### Calculated lattice parameter a and longitudinal speed of sound for crystals with the half-Heusler structure

Here we compare lattice parameter a and longitudinal speed of sound for 6 crystals with the half-Heusler structure. The values come from calculations with SevenNet-l3i5+D3(BJ), run in SevenNet.

\begin{tabular}{lrr}
\hline
crystal & a (Å) & longitudinal speed of sound (km/s) \\
\hline
YPtSb & 6.55 & 4.102 \\
YPdSb & 6.53 & 4.280 \\
YNiSb & 6.29 & 4.715 \\
NbRhPb & 6.24 & 3.675 \\
ScPdAs & 6.12 & 4.790 \\
NbRhSi & 5.84 & 6.147 \\
\hline
\end{tabular}

Crystals with a higher longitudinal speed of sound mostly have a smaller lattice parameter a. The trend is not strict. Not every crystal fits. YPdSb has a higher longitudinal speed of sound than NbRhPb (4.280 km/s against 3.675 km/s), but a larger lattice parameter a (6.53 Å against 6.24 Å).

The highest longitudinal speed of sound belongs to NbRhSi (6.147 km/s). The lowest longitudinal speed of sound belongs to NbRhPb (3.675 km/s). Here is a group series: YNiSb 4.715 km/s, YPdSb 4.280 km/s, YPtSb 4.102 km/s. The longitudinal speed of sound decreases from each crystal to the next.